For 11 films that contain oxygen, the table gives the mean nearest-neighbour distance and ionisation energy as calculated with r2SCAN using VASP.

| crystal | crystal structure | film | mean nearest-neighbour distance (Å) | ionisation energy (eV) |
|---|---|---|---|---|
| SiO2(0001) | P3_221 | 7.3 Å | 1.58 | 8.8 |
| HfSiO4(010) | Cmmm | 13.1 Å | 1.84 | 7.5 |
| SiGeO4(100) | Cmmm | 6.1 Å | 1.74 | 8.6 |
| Sc2HfGeO7(010) | Cm | 4.4 Å | 1.87 | 6.0 |
| TaAlO4(100) | C2/m | 17.4 Å | 1.86 | 7.9 |
| LaCuO2(11-20) | R-3m | 5.7 Å | 1.92 | 3.3 |
| CsReO4(001) | I4_1/amd | 7.3 Å | 1.96 | 7.6 |
| Ca2PbO4(010) | Pbam | 14.6 Å | 2.21 | 5.2 |
| Ta2ZnO6(100) | P4_2/mnm | 7.1 Å | 1.90 | 7.7 |
| Sr2TiSnO6(100) | P4/mbm | 8.5 Å | 2.04 | 6.4 |
| MgTiO3(001) | C2/m | 19.1 Å | 1.90 | 6.8 |

At 8.8 eV, the ionisation energy of SiO2(0001) is the highest in the table. That of LaCuO2(11-20), at 3.3 eV, is the lowest. A larger mean nearest-neighbour distance mostly goes with a lower ionisation energy. Compared with Sc2HfGeO7(010), CsReO4(001) has the larger mean nearest-neighbour distance (1.96 Å against 1.87 Å) and still the higher ionisation energy (7.6 eV against 6.0 eV). With almost equal mean nearest-neighbour distance, 1.92 Å for LaCuO2(11-20) and 1.90 Å for MgTiO3(001), the two differ clearly in ionisation energy: 3.3 eV against 6.8 eV.